**Ionisation energy, energy above the bulk and electron affinity of sheets that contain tin**

Each row of the table is one of 11 sheets that contain tin, and the columns give the ionisation energy, energy above the bulk and electron affinity. All values come from calculations with rev-vdW-DF2, run in Quantum ESPRESSO.

```
crystal               form  ionisation energy (eV)  energy above the bulk (J/m²)  electron affinity (eV)
SnS           single layer                     4.8                         0.505                     3.3
ZrTi2Sn2Se10      2 layers                     5.7                         0.319                     5.7
SnPHO3            2 layers                     6.2                         0.311                     2.5
Sn2SeS            2 layers                     4.6                         0.488                     3.8
GeSnS2            2 layers                     5.0                         0.569                     4.1
GeSnTeSe          2 layers                     4.8                         0.507                     4.1
Sn4SeS3       single layer                     4.5                         0.498                     3.5
GeSnPCl           2 layers                     5.8                         0.294                     4.8
SnSe              4 layers                     4.6                         0.446                     3.9
SnPbCl2O2         2 layers                     7.2                         0.174                     5.1
SnSb2Te4      single layer                     5.1                         0.347                     4.4
```

Of all crystals in the table, GeSnS2 has the highest energy above the bulk (0.569 J/m²) and SnPbCl2O2 the lowest (0.174 J/m²). Looking at the ionisation energy and the energy above the bulk side by side, one tends to fall as the other rises. Compare GeSnS2 with Sn2SeS. Although GeSnS2 has the higher ionisation energy (5.0 eV, against 4.6 eV for Sn2SeS), its energy above the bulk of 0.569 J/m² is higher than the 0.488 J/m² of Sn2SeS. Among the crystals, 4 contain sulfur. Their mean energy above the bulk is 0.515 J/m², compared with 0.343 J/m² for the others.